The following table gives formation energies for 10 crystals of four elements. The values were obtained with PBE, as implemented in Quantum ESPRESSO 7.5. The mean atomic mass is not a calculated result but follows directly from the formula.

| crystal | formation energy (eV/atom) | mean atomic mass (u) |
|---|---|---|
| LiNiP3O9 (R3) | -1.9544 | 22 |
| LaTiAl2O6 (I-42m) | -2.9071 | 34 |
| La2ZnSnO6 (R-3) | -2.4620 | 56 |
| Sr2ZrPbO6 (Pmm2) | -2.4320 | 57 |
| Ba2NbInO6 (P4/mmm) | -2.5443 | 58 |
| Zr2HfVN4 (Pmm2) | -1.5206 | 58 |
| Ga2InSbP2 (P3m1) | -0.2326 | 73 |
| AlNiPdBi (Pmn2_1) | -0.3131 | 100 |
| Ga3In3Sb5As (Cm) | -0.1567 | 103 |
| Hf12CoAgBi4 (P-62m) | -0.1822 | 175 |

As a tendency, the mean atomic mass is higher for the crystals with a higher formation energy. LiNiP3O9 and Ba2NbInO6 run against this tendency. The formation energy is -1.9544 eV/atom for LiNiP3O9 and -2.5443 eV/atom for Ba2NbInO6, but the mean atomic mass of LiNiP3O9, 22 u, is lower than that of Ba2NbInO6, 58 u.